Density of states near the Fermi level and surface energy for a set of films with (100) faces

The density of states near the Fermi level and surface energy of 8 films with (100) faces were computed with GPAW 26.7.0, using PBEsol, and are shown in the following table.

| crystal | crystal structure | film | DOS within 0.2 eV of the Fermi level (states/eV per atom) | surface energy (J/m²) |
|---|---|---|---|---|
| Co2PtIr(100) | I-4m2 | 3.7 Å | 1.6 | 2.7 |
| Zr2Ga(100) | I4/mcm | 13.2 Å | 1.0 | 2.2 |
| CoCu(100) | C2/m | 10.1 Å | 0.9 | 2.0 |
| TaNbC2(100) | C2/m | 11.1 Å | 0.3 | 1.8 |
| Al4CuRu(100) | P2_1/m | 12.4 Å | 0.5 | 1.6 |
| AlCuAg2(100) | I-4m2 | 3.8 Å | 0.4 | 1.3 |
| MnGaFeBi(100) | Pmn2_1 | 6.2 Å | 0.7 | 1.2 |
| ZnNiAs2Te2(100) | Pmn2_1 | 8.7 Å | 0.3 | 0.2 |

As a rule, the density of states near the Fermi level is higher where the surface energy is higher, though the rule is not strict. The tendency does not hold for TaNbC2(100) and MnGaFeBi(100). With 1.8 J/m² against 1.2 J/m², TaNbC2(100) has the higher surface energy, but with 0.3 states/eV per atom against 0.7 states/eV per atom, its density of states near the Fermi level is lower.